Table of ionisation energy, electron affinity, surface energy and minimum direct gap for films with (110) faces that contain oxygen

Entries: 12 films with (110) faces that contain oxygen. For each, ionisation energy, electron affinity, surface energy and minimum direct gap as calculated with PBE (Quantum ESPRESSO).

| crystal | crystal structure | film | ionisation energy (eV) | electron affinity (eV) | surface energy (J/m²) | minimum direct gap (eV) |
|---|---|---|---|---|---|---|
| HfSiO4(110) | F-43m | 5.9 Å | 7.705 | 3.2 | 0.5 | 4.55 |
| CaV2O6(110) | C2/m | 6.9 Å | 7.412 | 4.5 | 0.4 | 2.87 |
| MgCO3(110) | Pnma | 4.7 Å | 6.712 | 2.6 | 0.5 | 4.07 |
| LiBO2(110) | I-42d | 8.9 Å | 6.511 | 1.0 | 0.7 | 5.75 |
| Zn3SO2(110) | Cmc2_1 | 10.4 Å | 6.374 | 4.7 | 0.5 | 1.71 |
| ZnBeO2(110) | I-42d | 4.6 Å | 6.234 | 3.5 | 1.0 | 2.77 |
| ZnO(110) | zinc blende | 11.5 Å | 5.994 | 4.9 | 0.9 | 1.10 |
| LiGaO2(110) | P4/mmm | 6.4 Å | 5.577 | 5.1 | 0.4 | 0.95 |
| YNbO4(110) | C2/c | 14.4 Å | 5.498 | 1.9 | 1.0 | 3.70 |
| Ba2YNbO6(110) | Fm-3m | 9.0 Å | 5.303 | 3.0 | 1.2 | 2.31 |
| LaOF(110) | half-Heusler | 8.2 Å | 4.913 | 1.1 | 0.6 | 3.93 |
| LiCuO(110) | I4/mmm | 6.0 Å | 3.985 | 2.3 | 0.3 | 1.71 |

In most rows a larger minimum direct gap goes with a smaller electron affinity. CaV2O6(110) and LiCuO(110) go against the trend. Minimum direct gap: 2.87 eV and 1.71 eV. Electron affinity: 4.5 eV and 2.3 eV, so the electron affinity of CaV2O6(110) is larger.

One more deviation concerns HfSiO4(110) and YNbO4(110). Of the two, HfSiO4(110) has the larger minimum direct gap, 4.55 eV to 3.70 eV. Its electron affinity (3.2 eV) is nevertheless larger than that of YNbO4(110) (1.9 eV). 3 crystals contain zinc. Their mean minimum direct gap is 1.86 eV, against 3.32 eV for the rest. Of all entries, LiBO2(110) has the largest minimum direct gap and LiGaO2(110) the smallest (5.75 eV and 0.95 eV).